# Table of net spin moment per atom and formation energy for crystals that contain titanium

Table below has 13 crystals that contain titanium. Columns: net spin moment per atom and formation energy. All values calculated with PBE+U in VASP.

| crystal | structure | net moment per atom (μB) | formation energy (eV/atom) |
|---|---|---|---|
| TiCrBiO5 | C2/m | 0.000 | -2.359 |
| Ti2MnNiO6 | R3 | 0.000 | -2.779 |
| KTi3FeO8 | Cm | 0.000 | -3.007 |
| Cs6TiVO7 | Pc | 0.067 | -2.293 |
| TiCrO3F2 | Cmcm | 0.286 | -2.777 |
| BaTi2FeF11 | I4/m | 0.333 | -3.512 |
| Ba3Ti2VO9 | C222_1 | 0.000 | -3.307 |
| LiTi2Fe6O13 | P1 | 0.864 | -2.184 |
| TiCoO3 | R-3 | 0.000 | -2.635 |
| Li4Ti5V3O16 | Cm | 0.250 | -3.013 |
| KTiNiF7 | Cmcm | 0.200 | -3.183 |
| TiMnMoO7 | P-1 | 0.300 | -2.338 |
| TiCoAgO4 | Pnma | 0.000 | -1.899 |

Of these crystals, 3 contain iron. Their net spin moments per atom average 0.399 μB, against 0.110 μB for the others. Formation energy shows no clear dependence on net spin moment per atom in these rows. These calculations do not show whether all of these crystals can be made. Some exist only on paper.